# Minimum direct gaps of crystals that contain titanium

For 8 crystals that contain titanium, minimum direct gaps were calculated with PW91 in GPAW, and the table gives the results. Relaxation of the structures was done earlier, with PBE. Unlike the other columns, mean atomic mass is taken from the formula, not calculated.

| crystal | structure | mean atomic mass (u) | minimum direct gap (eV) |
|---|---|---|---|
| TiSiO4 | Cmmm | 23.3 | 1.10 |
| SrTi2SnO6 | P4/mmm | 39.8 | 1.71 |
| CsYTi2O6 | P4/mmm | 41.4 | 1.76 |
| TiGe2SnO6 | Amm2 | 40.8 | 1.87 |
| SrTiO3 | I4/mcm | 36.7 | 1.91 |
| ZrTiPb2O6 | Pmm2 | 64.9 | 2.37 |
| ZrTiPb2O6 | I4mm | 64.9 | 2.80 |
| SrZrTiPbO6 | Pm | 53.0 | 2.88 |

The minimum direct gap is largest for SrZrTiPbO6 and smallest for TiSiO4. A higher mean atomic mass tends to go with a larger minimum direct gap, though not without exceptions. CsYTi2O6 and SrTiO3 go against this tendency. The mean atomic mass of CsYTi2O6 is 41.4 u and that of SrTiO3 is 36.7 u, but the minimum direct gap of CsYTi2O6, 1.76 eV, is smaller than that of SrTiO3, 1.91 eV. Split by whether they contain lead, the crystals give mean minimum direct gaps of 2.68 eV for the 3 that do and 1.67 eV for the others.